The following table contains the net spin moment per atom, degree of spin polarisation near the Fermi level and density of states near the Fermi level of 12 crystals of two elements. These values were obtained by calculation with MS2, run in GPAW 26.7.0. The crystal structures had been relaxed with PBEsol before these calculations were made.

\begin{tabular}{lrrrr}
\hline
crystal & structure & net moment per atom (μB) & degree of spin polarisation (\%) & DOS within 0.2 eV of the Fermi level (states/eV per atom) \\
\hline
FePb & P6/mmm & 1.20 & 8 & 0.52 \\
CoNi3 & Cmmm & 0.95 & 10 & 0.34 \\
Fe2B & I4/mcm & 1.39 & 13 & 0.53 \\
CoCu3 & Cmmm & 0.46 & 26 & 0.40 \\
MnMo & Cmmm & 0.66 & 30 & 0.79 \\
AlCo & NiAs type & 0.37 & 31 & 0.58 \\
FeGe & P6/mmm & 0.69 & 34 & 0.52 \\
CrSe & NiAs type & 1.68 & 37 & 0.56 \\
CrTe & NiAs type & 1.83 & 38 & 0.59 \\
FeSi & P6/mmm & 0.67 & 43 & 0.53 \\
CoNi3 & Cu3Au type & 1.00 & 51 & 0.58 \\
MnSi & P2\_13 & 0.50 & 99 & 0.33 \\
\hline
\end{tabular}

Of the crystals in the table, MnMo had the highest density of states near the Fermi level, at 0.79 states/eV per atom, and MnSi the lowest, at 0.33 states/eV per atom. Within this table, the density of states near the Fermi level showed no consistent dependence on the net spin moment per atom. The crystals MnMo and FeSi had nearly the same net spin moment per atom (0.66 μB and 0.67 μB) but clearly different values of density of states near the Fermi level (0.79 states/eV per atom and 0.53 states/eV per atom).